Using VASP 6.6.1 with HSE06, the ionisation energy, minimum direct gap and electron affinity were calculated for 8 films that contain magnesium, and the results are collected in the table below. A separate method, PBEsol, was used to relax the crystal structures before these calculations were made.

```
crystal,crystal structure,film,ionisation energy (eV),minimum direct gap (eV),electron affinity (eV)
MgHg2SeS2(11-20),P3m1,8.4 Å,6.303,2.12,4.19
MgGeO3(100),C2/m,6.2 Å,9.201,5.43,3.81
Mg3Hg2SeS4(11-20),R3m,8.2 Å,6.304,2.45,3.85
MgSnO3(11-20),R-3,10.6 Å,7.909,2.87,5.04
Mg2SnS3(010),Immm,5.5 Å,5.227,3.12,2.47
MgSnCS(11-20),R3m,5.7 Å,3.810,0.86,3.10
CaMgSi(001),Pnma,4.1 Å,2.792,0.76,2.03
MgCdTe2(11-20),R3m,6.9 Å,5.956,2.71,3.31
```

Of the crystals in the table, MgSnO3(11-20) has the largest electron affinity, at 5.04 eV, and CaMgSi(001) has the smallest electron affinity, at 2.03 eV. When the crystals are compared, those with a higher ionisation energy usually also show a larger electron affinity, though there may be exceptions. MgGeO3(100) and MgHg2SeS2(11-20) go against this tendency. MgGeO3(100) has the higher ionisation energy of the two (9.201 eV against 6.303 eV), but its electron affinity (3.81 eV) is smaller than that of MgHg2SeS2(11-20) (4.19 eV).